Each row is one of 8 crystals of space group C2/m. The maximum zone-centre phonon frequency without LO shift, mean nearest-neighbour distance and refractive index come from calculations with r2SCAN. The program was the unnamed code.

| crystal | max. phonon at Γ, no LO shift (cm⁻¹) | mean nearest-neighbour distance (Å) | long-wavelength refractive index |
|---|---|---|---|
| Si3CO8 | 1009.2 | 1.647 | 1.986 |
| MoPb2O5 | 912.2 | 1.972 | 2.095 |
| ZrO2 | 814.0 | 2.006 | 2.002 |
| ZrIn2F6 | 578.5 | 2.125 | 1.786 |
| CrPb2O5 | 906.7 | 1.890 | 2.218 |
| MgP2O6 | 1289.7 | 1.577 | 1.630 |
| MgAs2O6 | 968.7 | 1.719 | 1.784 |
| WPb2O5 | 945.7 | 1.979 | 2.049 |

The maximum zone-centre phonon frequency without LO shift ranges from 578.5 cm⁻¹ for ZrIn2F6 to 1289.7 cm⁻¹ for MgP2O6. Here maximum zone-centre phonon frequency without LO shift and mean nearest-neighbour distance mostly move in opposite directions. A higher maximum zone-centre phonon frequency without LO shift usually comes with a smaller mean nearest-neighbour distance. WPb2O5 is an exception. Its maximum zone-centre phonon frequency without LO shift is higher than that of CrPb2O5 (945.7 cm⁻¹ against 906.7 cm⁻¹). Yet its mean nearest-neighbour distance is larger: 1.979 Å against 1.890 Å. Look at this series, where one element moves down a group: CrPb2O5 906.7 cm⁻¹, MoPb2O5 912.2 cm⁻¹, WPb2O5 945.7 cm⁻¹. The maximum zone-centre phonon frequency without LO shift rises at every step.